The following table contains calculated values of the lattice parameter a and Debye temperature for 12 crystals of space group Fm-3m that contain chlorine. The calculations were performed in GPAW 26.7.0 with PBEsol. The values of mean atomic mass were taken from the formulas and are not outputs of the calculations.

| crystal | a (Å) | elastic Debye temperature (K) | mean atomic mass (u) |
|---|---|---|---|
| K2CuPCl6 | 9.69 | 284.7 | 38.5 |
| HfTiCl6 | 9.74 | 306.0 | 54.9 |
| Rb2WCl6 | 9.82 | 160.0 | 63.1 |
| Cs2LiGaCl6 | 10.03 | 217.8 | 55.5 |
| Rb2SnCl6 | 10.07 | 162.2 | 55.8 |
| Cs2RuCl6 | 10.09 | 142.8 | 64.4 |
| Cs2WCl6 | 10.10 | 136.1 | 73.6 |
| K2InAgCl6 | 10.25 | 191.9 | 51.4 |
| Cs2InAgCl6 | 10.37 | 189.0 | 70.1 |
| Rb2NaYCl6 | 10.54 | 212.9 | 49.6 |
| Cs2NaLaCl6 | 10.91 | 178.6 | 64.0 |
| Li8I7Cl | 11.67 | 206.1 | 61.2 |

The highest Debye temperature in the table belongs to HfTiCl6 (306.0 K). The lowest belongs to Cs2WCl6 (136.1 K). In general, crystals with a higher Debye temperature have a lower mean atomic mass, although the relation is not strict. The tendency is not followed by Cs2InAgCl6 and Rb2WCl6. Here Cs2InAgCl6 has the higher Debye temperature, 189.0 K compared with 160.0 K, while its mean atomic mass of 70.1 u is higher than the value of 63.1 u for Rb2WCl6. A close match in Debye temperature does not imply a close match in mean atomic mass. The Debye temperature of K2InAgCl6 is 191.9 K and that of Cs2InAgCl6 is 189.0 K, while the corresponding mean atomic masses are 51.4 u and 70.1 u.